Here we look at 15 crystals of space group C2 that contain oxygen. Their minimum direct gap and effective electron mass were calculated in Quantum ESPRESSO 7.5 with PBE, and the table below shows the results.

| crystal | minimum direct gap (eV) | electron mass (mₑ) |
|---|---|---|
| GePb2O6 | 0.4 | 0.20 |
| Au2BiAsO8 | 1.2 | 1.51 |
| Sb2AsPO10 | 2.2 | 0.52 |
| Cs2BiSbO4 | 2.3 | 0.90 |
| Zn2GeO3 | 2.5 | 0.81 |
| Na4SiCO6 | 2.8 | 0.56 |
| Si2SnCO8 | 2.9 | 0.69 |
| Bi2AsPO8 | 3.6 | 0.88 |
| Li4SiCO6 | 3.7 | 0.68 |
| Y2TaNbO8 | 4.0 | 3.17 |
| Zr6HfGeO16 | 4.2 | 1.63 |
| Si3Ge2O10 | 4.4 | 0.68 |
| Zr2GeO6 | 4.6 | 0.72 |
| YAlSi2O7 | 4.9 | 0.49 |
| HfSi2O6 | 5.3 | 0.55 |

As for the minimum direct gap, the two ends of the range are marked by HfSi2O6 with 5.3 eV and by GePb2O6 with 0.4 eV. For this set of crystals, the minimum direct gap neither rises nor falls in any recognisable way with the effective electron mass. Compare Na4SiCO6 and HfSi2O6: their effective electron mass is almost the same (0.56 mₑ and 0.55 mₑ), but their minimum direct gap clearly differs, 2.8 eV against 5.3 eV.